**The volumes per atom of crystals with the Heusler structure that contain iron**

The calculations cover 14 crystals with the Heusler structure that contain iron. They were run with PBEsol in Quantum ESPRESSO 7.5. The table collects the resulting volumes per atom. Mean atomic mass needs no calculation of the crystal. The formula fixes it.

```
crystal  volume per atom (Å³)  mean atomic mass (u)
BeFeCo2                 9.785                  45.7
MnFe2Si                10.515                  48.7
FeCo2Si                10.686                  50.4
CrAlFe2                10.956                  47.7
TiFe2Si                11.131                  46.9
AlFeCo2                11.141                  50.2
VAlFe2                 11.201                  47.4
TiAlFe2                11.931                  46.6
NbAlFe2                12.491                  57.9
FeCo2Sn                12.862                  73.1
FeNi2Sb                12.992                  73.7
FeCoPt2                13.319                 126.2
Fe2RuPb                14.502                 105.0
FeOs2Sn                14.780                 138.8
```

FeOs2Sn has the largest volume per atom here, 14.780 Å³. BeFeCo2 has the smallest, 9.785 Å³. The volume per atom and the mean atomic mass tend to go together. A larger volume per atom mostly comes with a higher mean atomic mass. Compare TiAlFe2 with FeCo2Si. The volume per atom of TiAlFe2 is larger, 11.931 Å³ against 10.686 Å³. But the mean atomic mass of TiAlFe2 is lower, 46.6 u against 50.4 u.